## Films that contain selenium, band gap and electron affinity from calculation

This table gives band gap and electron affinity for 11 films that contain selenium, all values calculated with rev-vdW-DF2 in CP2K 2026.2. The crystal structures were relaxed beforehand with PBEsol.

```
crystal             crystal structure    film  band gap (eV)  electron affinity (eV)
ZnSe(10-10)                  wurtzite   6.9 Å          1.787                     4.0
GaCuSe2(110)                    I-42d   4.0 Å          1.786                     3.9
ScCuSe2(110)                    I-42d   4.0 Å          1.722                     3.9
Cd2SeS(11-20)                     R3m   6.3 Å          1.580                     4.3
Pb3SeS2(11-20)                  P-3m1   4.2 Å          1.571                     3.2
Cd5TeSe2S2(100)                  Imm2   8.6 Å          1.491                     4.3
CdHgTeSe(11-20)                   R3m   8.9 Å          0.782                     4.5
MgScSe2I(100)                   I-4m2   8.5 Å          0.747                     4.5
LiBiTeSe(100)                  Pmn2_1   8.9 Å          0.668                     4.3
GeSnSb2Te3Se2(010)                 Cm  11.8 Å          0.587                     4.1
TaInSe2S2(001)                 P2_1/c  12.7 Å          0.272                     5.7
```

Among these crystals the band gap is largest for ZnSe(10-10) (1.787 eV) and smallest for TaInSe2S2(001) (0.272 eV). Electron affinity and band gap tend to move in opposite directions, a larger electron affinity mostly going with a smaller band gap. The tendency does not hold for ZnSe(10-10) and Pb3SeS2(11-20): the electron affinity of ZnSe(10-10) is larger (4.0 eV against 3.2 eV), while its band gap is larger (1.787 eV against 1.571 eV).